In the table, 10 crystals of space group P1 that contain phosphorus are listed together with their density, formation energy and volume per atom, obtained from r2SCAN calculations performed in the unnamed code.

| crystal | density (g/cm³) | formation energy (eV/atom) | volume per atom (Å³) |
|---|---|---|---|
| Al5Ga2InAs2P6 | 3.5 | −0.605 | 21.661 |
| AlGaInP3 | 3.8 | −0.527 | 22.067 |
| Al2GaInSbP3 | 4.0 | −0.458 | 23.731 |
| Al3Ga3As4P2 | 4.1 | −0.572 | 21.984 |
| Al4Ga2Sb3AsP2 | 4.2 | −0.412 | 24.922 |
| Al2In4SbAs3P2 | 4.8 | −0.421 | 26.489 |
| ZnCdSn2As2P2 | 5.1 | −0.222 | 25.355 |
| Ga6In6Sb9AsP2 | 5.4 | −0.251 | 29.740 |
| Ga6In6Sb9As2P | 5.5 | −0.255 | 30.050 |
| PtPb3P2 | 9.5 | −0.080 | 25.598 |

A broad positive relation between formation energy and density is observed: a higher formation energy mostly goes with a higher density. Compare ZnCdSn2As2P2 and Ga6In6Sb9As2P: the formation energy is higher for ZnCdSn2As2P2 (−0.222 eV/atom against −0.255 eV/atom), whereas the density of ZnCdSn2As2P2 is lower (5.1 g/cm³ against 5.5 g/cm³). This does not follow the tendency. The mean formation energy is −0.499 eV/atom among the 6 crystals that contain aluminium and −0.202 eV/atom among those that do not.